# Results for crystals that contain sodium: refractive index, density and mean nearest-neighbour distance

Unnamed-code calculations at the r2SCAN+D3(BJ)-ATM level provide the refractive index, density and mean nearest-neighbour distance listed here for 7 crystals that contain sodium.

| crystal | long-wavelength refractive index | density (g/cm³) | mean nearest-neighbour distance (Å) |
|---|---|---|---|
| NaNbO3 (R3m) | 2.18 | 4.40 | 2.012 |
| NaMgF3 (cubic perovskite) | 1.37 | 2.97 | 2.098 |
| NaF (rock salt) | 1.35 | 2.92 | 2.286 |
| NaYO2 (R-3m) | 1.83 | 4.38 | 2.338 |
| NaCl (rock salt) | 1.56 | 2.25 | 2.784 |
| NaBr (rock salt) | 1.66 | 3.32 | 2.951 |
| NaI (rock salt) | 1.79 | 3.79 | 3.202 |

Refractive index ranges from 1.35 for NaF to 2.18 for NaNbO3. Crystals with a higher density mostly have a higher refractive index as well. NaMgF3 and NaCl go against this tendency. The density of NaMgF3 is higher (2.97 g/cm³ against 2.25 g/cm³), but its refractive index is lower (1.37 against 1.56). Refractive index rises at each step along NaF 1.35, NaCl 1.56, NaBr 1.66, NaI 1.79, where one element moves down its group.